Results for the maximum atomic spin moment and defect formation energy of oxygen interstitials

Calculations with PBEsol in Quantum ESPRESSO 7.5 gave the maximum atomic spin moment and defect formation energy for 9 oxygen interstitials, which are tabulated below.

```
crystal     crystal structure                            defect  max. spin moment of an atom (μB)  defect formation energy (eV)
VO2                  P4_2/mnm  O interstitial, cell of 25 atoms                             0.828                           2.4
BaSrZrTiO6              F-43m  O interstitial, cell of 31 atoms                             1.120                           3.4
CrO2                 P4_2/mnm  O interstitial, cell of 25 atoms                             1.751                           2.8
NaCrO2                   C2/m  O interstitial, cell of 33 atoms                             2.250                           2.1
MgCo4O8                   R3m  O interstitial, cell of 27 atoms                             2.523                           1.4
Fe3Pt              Cu3Au type  O interstitial, cell of 33 atoms                             2.609                          -1.8
AlFeAs2O6                 R3m  O interstitial, cell of 41 atoms                             3.651                           0.1
ZrTiMn2O6                  R3  O interstitial, cell of 41 atoms                             3.797                          -0.3
MnAlInO4                 Imma  O interstitial, cell of 29 atoms                             3.914                           1.4
```

Crystals with a higher defect formation energy mostly showed a smaller maximum atomic spin moment. The tendency did not hold for the O interstitial in MnAlInO4 compared with the O interstitial in Fe3Pt: with a higher defect formation energy (1.4 eV against -1.8 eV), the O interstitial in MnAlInO4 had a larger maximum atomic spin moment, 3.914 μB against 2.609 μB. The calculations placed the O interstitial in BaSrZrTiO6 at the top of the range in defect formation energy, with 3.4 eV, and the O interstitial in Fe3Pt at the bottom, with -1.8 eV. The defects were treated as neutral, and their energies refer to atoms exchanged with the pure elements.